# Calculated values of electron affinity, band gap and ionisation energy for films that contain indium

The table lists the electron affinity, band gap and ionisation energy of 19 films that contain indium, calculated with AM05 in SIESTA. All structures were taken from prior relaxations with PBEsol.

```
crystal	crystal structure	film	electron affinity (eV)	band gap (eV)	ionisation energy (eV)
YInTeSe(11-20)	R3m	6.3 Å	3.0	1.134	4.12
ScInN2(11-20)	P3m1	5.3 Å	3.2	1.023	4.19
In3SbP2(010)	Imm2	19.4 Å	4.0	0.478	4.45
Al3InO6(0001)	–	9 Å, In at the surface	2.2	2.268	4.48
In5BiSb4(100)	Imm2	4.7 Å	3.4	1.133	4.56
GaInSb2(11-20)	P3m1	8.9 Å	3.6	1.042	4.62
GaInSbAs(11-20)	P3m1	8.6 Å	3.6	1.099	4.71
GaIn2As3(100)	Imm2	8.4 Å	3.7	1.135	4.81
In6SbAs3P2(10-10)	P31m	12.9 Å	3.8	0.993	4.84
AlGa2In2As5(11-20)	R3m	6.2 Å	4.6	0.369	4.94
In2AsN(11-20)	P3m1	3.9 Å	3.4	1.567	4.96
Al2GaIn2As5(11-20)	R3m	8.3 Å	3.8	1.164	4.99
AlGaIn3P5(010)	Cm	6.0 Å	4.7	0.560	5.22
AlInP2(11-20)	R3m	6.0 Å	4.7	0.532	5.24
GaInS3(010)	Cc	10.0 Å	4.8	0.606	5.43
In2O3(0001)	R-3c	4.9 Å	4.2	1.352	5.57
InGaZnO4(11-20)	R3m	5.0 Å	4.4	1.228	5.65
InHO2(100)	Pmn2_1	4.9 Å	4.5	1.450	5.93
InAgGe2O6(11-20)	R-3	10.4 Å	5.5	1.266	6.78
```

A higher ionisation energy tended to go with a larger electron affinity. Against this, In2AsN(11-20) had a higher ionisation energy than In3SbP2(010) (4.96 eV and 4.45 eV), while its electron affinity was smaller (3.4 eV and 4.0 eV).